Antimony-doped crystals: distance to the site's neighbours, change in volume per atom and density of states near the Fermi level

Here are 16 antimony-doped crystals, each with its distance to the site's neighbours, change in volume per atom and density of states near the Fermi level. None of these numbers is measured. They come from rVV10 calculations that I ran in the unnamed code.

```
crystal	crystal structure	defect	mean distance to neighbours (Å)	change in volume (%)	DOS within 0.4 eV of the Fermi level (states/eV per atom)
TaS2	R-3m	Sb-doped, cell of 24 atoms	2.621	4.1	0.44
TiTe2	CdI2 type	Sb-doped, cell of 27 atoms	2.993	3.3	0.55
WMoTe4	P2_1/m	Sb-doped, cell of 24 atoms	3.025	3.3	0.43
NbSe2	P6_3/mmc	Sb-doped, cell of 24 atoms	2.814	3.0	0.68
ZrPtTeS3	P3m1	Sb-doped, cell of 24 atoms	2.785	2.5	0.33
CuSnO2	P4mm	Sb-doped, cell of 32 atoms	2.154	2.4	0.25
Hf3TaTeSe7	P3m1	Sb-doped, cell of 48 atoms	2.811	2.1	0.21
ZrMoSe4	P-6m2	Sb-doped, cell of 24 atoms	3.092	0.5	0.34
TaNbPdSe6	Cm	Sb-doped, cell of 45 atoms	2.945	0.4	0.28
WMoSn2S8	Pmm2	Sb-doped, cell of 24 atoms	2.748	0.3	0.35
Zr2HfTe2Se2S2	C2	Sb-doped, cell of 27 atoms	2.883	0.2	0.24
CdSnTeSe	R3m	Sb-doped, cell of 28 atoms	3.082	0.2	0.21
Ti2Te2C	I4/mmm	Sb-doped, cell of 25 atoms	2.877	-0.2	0.73
TaW3Te4Se4	P3m1	Sb-doped, cell of 36 atoms	2.804	-0.3	0.43
HfPtTe2Se2	P3m1	Sb-doped, cell of 24 atoms	2.686	-1.0	0.33
W2Mo2Te7Se	Pm	Sb-doped, cell of 24 atoms	2.787	-1.3	0.36
```

On average, the density of states near the Fermi level is 0.26 states/eV per atom for the 3 crystals that contain hafnium and 0.41 states/eV per atom for the rest. Knowing the change in volume per atom of a crystal in this table does not help much in guessing its density of states near the Fermi level.